The table lists the maximum atomic spin moment and band gap of 12 sheets that contain chromium, calculated with HSE06 in VASP. All structures used here had previously been relaxed with PBE.

| crystal | max. spin moment of an atom (μB) | band gap (eV) |
|---|---|---|
| CrBi2Te2S2 | 3.904 | 0.000 |
| CrI2 | 3.849 | 2.382 |
| Cr2Si2Te5S | 3.410 | 1.108 |
| CrMoGe2Se6 | 3.309 | 1.479 |
| CrI3 | 3.284 | 2.026 |
| NbCrTe4 | 3.256 | 0.000 |
| CrSiTeS2 | 3.230 | 1.683 |
| Cr2Si2TeS5 | 3.183 | 1.784 |
| CrBr3 | 3.121 | 3.039 |
| Mn2CrO6 | 3.096 | 2.026 |
| CrSe2 | 3.051 | 0.000 |
| CrS2 | 2.835 | 0.000 |

In this table, the band gap and the maximum atomic spin moment show no clear relation to each other.